**Crystals that contain nitrogen: bulk modulus, minimum optical phonon frequency and longitudinal speed of sound**

The table below lists the bulk modulus, minimum optical phonon frequency and longitudinal speed of sound of 9 crystals that contain nitrogen, all calculated with PBEsol in the unnamed plane-wave code.

```
crystal,structure,bulk modulus (GPa),min. optical phonon at Γ (cm⁻¹),longitudinal speed of sound (km/s)
InCu2N,R-3m,105.08,67,4.212
Ba2SiGeN4,I-4,124.83,109,5.645
Ca6SiBiN2,Fm-3m,60.70,64,5.667
YSc2In2N5,C2/m,185.29,114,7.168
MgWN2,P6_3/mmc,273.11,91,7.344
ZrHfMo4N6,P312,332.30,154,7.944
YSc2BN4,I4/mmm,168.58,-509,8.081
TaNb5N6,P-6m2,345.72,84,8.106
ZrTi2NbN4,P4mm,291.69,148,8.743
```

ZrTi2NbN4 has the highest longitudinal speed of sound in the table at 8.743 km/s, while InCu2N has the lowest at 4.212 km/s. There is a general tendency for the longitudinal speed of sound to be higher where the bulk modulus is higher, with some exceptions. This does not hold for MgWN2 and YSc2BN4: the bulk modulus of MgWN2 is higher (273.11 GPa compared with 168.58 GPa), but its longitudinal speed of sound is lower, 7.344 km/s against 8.081 km/s.

The phonon frequencies are given with a sign convention in which imaginary values appear as negative numbers. If you see one, the structure is not stable in the form shown.